### Calculated effective electron mass and elastic constant C13 of crystals that contain gallium

Given: the effective electron mass and elastic constant C13 of 8 crystals that contain gallium, as calculated with LDA in CP2K.

| crystal | structure | electron mass (mₑ) | C13 (GPa) |
|---|---|---|---|
| Al2GaInO6 | R3 | 0.32 | 122.4 |
| GaAlN2 | P3m1 | 0.26 | 98.8 |
| AgGaS2 | I-42d | 0.12 | 68.5 |
| Al2GaP3 | P3m1 | 0.33 | 44.8 |
| Al4GaInP6 | P3m1 | 0.33 | 44.6 |
| AlGaCdTe4 | I-4 | 0.47 | 29.2 |
| GaN | P-6m2 | 0.18 | 26.8 |
| GaInS2 | P6_3mc | 0.14 | 13.9 |

The elastic constant C13 gives no clear guide to the effective electron mass here. The 5 crystals that contain aluminium have a mean effective electron mass of 0.34 mₑ, the others one of 0.15 mₑ.